These are calculated values, not measured ones: distance to the site's neighbours and substitution energy for 14 chlorine-doped crystals, computed with SevenNet-l3i5+D3(BJ) using SevenNet 0.13.0.

| crystal | crystal structure | defect | mean distance to neighbours (Å) | substitution energy (eV) |
|---|---|---|---|---|
| Mo2Se3S | P-6m2 | Cl-doped, cell of 36 atoms | 2.5098 | 0.291 |
| ZnSn3O4 | Pmm2 | Cl-doped, cell of 32 atoms | 2.3621 | 1.216 |
| TeI | – | Cl-doped, sheet, cell of 32 atoms | 2.9748 | -0.270 |
| PtSn2S6 | P-3m1 | Cl-doped, cell of 36 atoms | 2.5928 | 0.164 |
| Sn4Se3S5 | Pm | Cl-doped, cell of 24 atoms | 2.7886 | -1.092 |
| Bi4Te3S3 | R3m | Cl-doped, cell of 30 atoms | 3.1059 | -0.386 |
| Al4Se3S | P3m1 | Cl-doped, cell of 32 atoms | 2.4950 | 0.140 |
| Al2GaF9 | Cmmm | Cl-doped, cell of 24 atoms | 2.1598 | 3.646 |
| Ga3InS4 | P3m1 | Cl-doped, cell of 32 atoms | 2.6473 | -0.588 |
| Al4TeSeS2 | P3m1 | Cl-doped, cell of 32 atoms | 2.5036 | 0.139 |
| Ga3InTeSe3 | P3m1 | Cl-doped, cell of 32 atoms | 2.6292 | -0.071 |
| W2Mo2Se3S5 | P3m1 | Cl-doped, cell of 36 atoms | 2.4917 | 0.483 |
| Ga4Te2SeS | P3m1 | Cl-doped, cell of 32 atoms | 2.6886 | -0.182 |
| BN | wurtzite | Cl-doped, cell of 72 atoms | 1.8417 | 4.581 |

Cl-doped BN sits at the low end with a distance to the site's neighbours of 1.8417 Å, and Cl-doped Bi4Te3S3 at the high end with 3.1059 Å. The distance to the site's neighbours and the substitution energy tend to move in opposite directions in this table.

Cl-doped Mo2Se3S has a larger distance to the site's neighbours than Cl-doped Al4Se3S (2.5098 Å vs. 2.4950 Å), yet the substitution energy of Cl-doped Mo2Se3S is higher: 0.291 eV vs. 0.140 eV. Split the table into the 5 crystals that contain tellurium and the others: the mean distance to the site's neighbours is 2.7804 Å for the first group and 2.4321 Å for the second.

These are neutral defects, and the energies assume exchange of atoms with the pure elements.